# Crystals that contain oxygen: band gap, mean nearest-neighbour distance and density

We report the band gap, mean nearest-neighbour distance and density of 8 crystals that contain oxygen. The values were obtained from PBE calculations in VASP 6.6.1. The column for mean atomic mass is derived from the formula, not from the calculations.

```
crystal     structure  band gap (eV)  mean nearest-neighbour distance (Å)  density (g/cm³)  mean atomic mass (u)
La4As2O3        P-6m2           0.00                                 2.60            6.051                    84
LuIn3O6            Cm           1.47                                 2.12            7.378                    62
Mg3ZnO4          Imm2           2.41                                 2.02            3.665                    25
BaSr2Pb3O9      P-3m1           0.00                                 2.30            7.424                    72
LaTi2NbO7        Cmcm           0.00                                 1.98            5.273                    40
CuAgH2O2        P-4m2           0.00                                 1.43            5.481                    34
LuY3O6             R3           4.43                                 2.22            6.176                    54
TiNbPb2O6        Pmm2           0.00                                 2.11            8.227                    65
```

Crystals with a higher mean atomic mass tend to have a larger mean nearest-neighbour distance as well. The tendency does not hold for TiNbPb2O6 and LuY3O6. Although TiNbPb2O6 has a higher mean atomic mass, 65 u compared with 54 u, its mean nearest-neighbour distance of 2.11 Å is smaller than the 2.22 Å of LuY3O6.

Measured band gaps are usually larger than those obtained with PBE.